## Calculated density, volume per atom and minimum direct gap of crystals that contain oxygen

For 8 crystals that contain oxygen, the density, volume per atom and minimum direct gap were calculated with LDA using GPAW. The results are given in the table. The mean atomic mass is not a calculated result but follows directly from the chemical formula.

```
crystal     structure  density (g/cm³)  volume per atom (Å³)  mean atomic mass (u)  minimum direct gap (eV)
ZrTiPb2O6         R3m            8.359                  12.9                  64.9                    2.685
SrHfTiPbO6      F-43m            8.165                  12.6                  61.7                    2.615
ScNbPb2O6        Amm2            8.143                  13.2                  64.8                    2.702
GeSnO4           Cmmm            6.750                  10.5                  42.6                    1.268
KTi2BiO6        Fm-3m            6.411                  11.4                  44.0                    1.754
NiO2         P6_3/mmc            4.852                  10.3                  30.2                    1.151
TiO2             C2/m            3.825                  11.6                  26.6                    3.025
NaZnCO3F        P-6m2            3.750                  10.6                  23.9                    2.177
```

The minimum direct gap tends to increase with the volume per atom: crystals whose volume per atom is larger mostly have a larger minimum direct gap. ZrTiPb2O6 and TiO2 do not follow this trend. ZrTiPb2O6 has the larger volume per atom (12.9 Å³ against 11.6 Å³), but its minimum direct gap is smaller (2.685 eV against 3.025 eV).